### Results for crystals of space group I-4m2: density, mean nearest-neighbour distance and effective hole mass

This table collects calculated values of density, mean nearest-neighbour distance and effective hole mass for 7 crystals of space group I-4m2. The calculations used LDA as implemented in CP2K 2026.2.

```
crystal      density (g/cm³)  mean nearest-neighbour distance (Å)  hole mass (mₑ)
AlIn2SbP2                4.8                                2.508           0.118
AlGa2SbP2                4.4                                2.409           0.164
Zn3SeS2                  4.8                                2.325           0.306
Al3AsP2                  2.9                                2.371           0.306
Mg2Zn2CdSe5              4.7                                2.489           0.307
Sc3Ti2N3O4               4.3                                1.954           0.356
Si2C3                    3.3                                1.798           0.601
```

The mean nearest-neighbour distance mostly falls as the effective hole mass rises. The tendency does not hold for Mg2Zn2CdSe5 and Zn3SeS2. Although the effective hole mass is larger for Mg2Zn2CdSe5, at 0.307 mₑ compared with 0.306 mₑ, its mean nearest-neighbour distance of 2.489 Å is larger than the 2.325 Å of Zn3SeS2. The 3 crystals that contain phosphorus have a mean effective hole mass of 0.196 mₑ. The others average 0.392 mₑ.